Worked example: minimum direct gaps of crystals of space group R-3m

We start from a table of 7 crystals of space group R-3m. The columns give the minimum direct gaps, which were obtained from rev-vdW-DF2 calculations run in CP2K. The structures used here were relaxed beforehand with PBE. The mean atomic mass listed here follows from the formula and does not depend on the calculations.

| crystal | minimum direct gap (eV) | mean atomic mass (u) |
|---|---|---|
| Cs4ZrSnI12 | 0.572 | 126 |
| Zr3PtS8 | 0.663 | 60 |
| YSc3Al4N8 | 0.714 | 28 |
| YAl4N5 | 1.283 | 27 |
| Sc3Al4GaN8 | 1.324 | 27 |
| SiC | 2.044 | 20 |
| Si5GeN8 | 2.376 | 23 |

Reading down the minimum direct gap column, Si5GeN8 has the largest value at 2.376 eV, and Cs4ZrSnI12 has the smallest at 0.572 eV. As a rule, a larger minimum direct gap tends to come with a lower mean atomic mass in this table, though not in every case. A departure from this is found for Si5GeN8 and SiC. Although the minimum direct gap of Si5GeN8 is larger (2.376 eV versus 2.044 eV), its mean atomic mass is higher (23 u versus 20 u).

Calculations like these do not show whether all of these crystals can be made, and some of them exist only on paper.